**Density and lattice parameter a across crystals with the fluorite structure**

What follows are the calculated density and lattice parameter a of 12 crystals with the fluorite structure. The method was PBE, and the program was VASP. The calculations did not produce the mean atomic mass. It follows from the formula of each crystal.

```
crystal	mean atomic mass (u)	density (g/cm³)	a (Å)
AuOs2	192.5	17.8	5.998
CsRe2	168.4	13.2	6.327
TlRu2	135.5	11.4	6.190
ScTe2	100.1	5.5	7.143
NaTe2	92.7	4.9	7.232
SiSn2	88.5	5.5	6.859
NbCu2	73.3	7.0	5.907
NaNb2	69.6	5.5	6.335
LuH2	59.0	9.2	5.029
GeCl2	47.8	3.3	6.614
KSi2	31.8	1.9	6.985
KBe2	19.0	1.0	7.272
```

KBe2 has the largest lattice parameter a in the table. The smallest belongs to LuH2. Look down the table, and a pattern appears. A higher density generally goes with a smaller lattice parameter a. The tendency does not hold for CsRe2 and NbCu2. Of the two, CsRe2 has the higher density, at 13.2 g/cm³ compared with 7.0 g/cm³. But its lattice parameter a of 6.327 Å is larger than the 5.907 Å of NbCu2.